## Calculated surface energy, mean nearest-neighbour distance, ionisation energy and electron affinity of films that contain lanthanum

Table entries give the surface energy, mean nearest-neighbour distance, ionisation energy and electron affinity for 13 films that contain lanthanum. These values come from r2SCAN calculations carried out in VASP 6.6.1.

```
crystal           crystal structure    film  surface energy (J/m²)  mean nearest-neighbour distance (Å)  ionisation energy (eV)  electron affinity (eV)
LaCl3(0001)                  P6_3/m   4.4 Å                   0.18                                2.804                    8.65                   3.398
LaNbO4(001)                  I4_1/a  11.7 Å                   0.81                                1.957                    7.16                   2.781
La2ZnNiO6(11-20)                R-3  11.0 Å                   1.28                                1.980                    6.38                   5.529
LaOF(0001)                     R-3m  20.1 Å                   0.92                                2.458                    5.81                   1.280
NaLaTe2(10-10)                 R-3m   6.6 Å                   0.58                                3.058                    4.53                   2.916
LaLuO3(11-20)                  P3m1   5.6 Å                   1.32                                2.180                    4.12                   1.160
LaLuY2O6(010)                    Cm   5.5 Å                   1.55                                2.164                    4.10                   1.264
La3SiI5(001)                    P-1   9.1 Å                   0.09                                3.003                    3.99                   3.308
LaAs(001)                 rock salt  15.5 Å                   0.63                                3.049                    3.82                   3.752
LaSO(110)                      Cmce  10.9 Å                   0.97                                2.216                    3.81                   1.597
LaZnSbO(100)                 P4/nmm   4.2 Å                   0.66                                2.419                    3.68                   2.828
NaLaO2(11-20)                  R-3m   5.4 Å                   1.27                                2.325                    3.47                   1.194
LaCuSeO(100)                 P4/nmm   6.0 Å                   0.85                                2.330                    3.30                   2.108
```

The surface energy ranges from 0.09 J/m² for La3SiI5(001) to 1.55 J/m² for LaLuY2O6(010). The table shows a tendency for the surface energy to decrease as the mean nearest-neighbour distance increases.

NaLaO2(11-20) and LaNbO4(001) run against this tendency. NaLaO2(11-20) has the larger mean nearest-neighbour distance (2.325 Å against 1.957 Å), yet its surface energy is higher (1.27 J/m² against 0.81 J/m²). The 9 crystals that contain oxygen have a mean surface energy of 1.07 J/m². For the others, the mean is 0.37 J/m².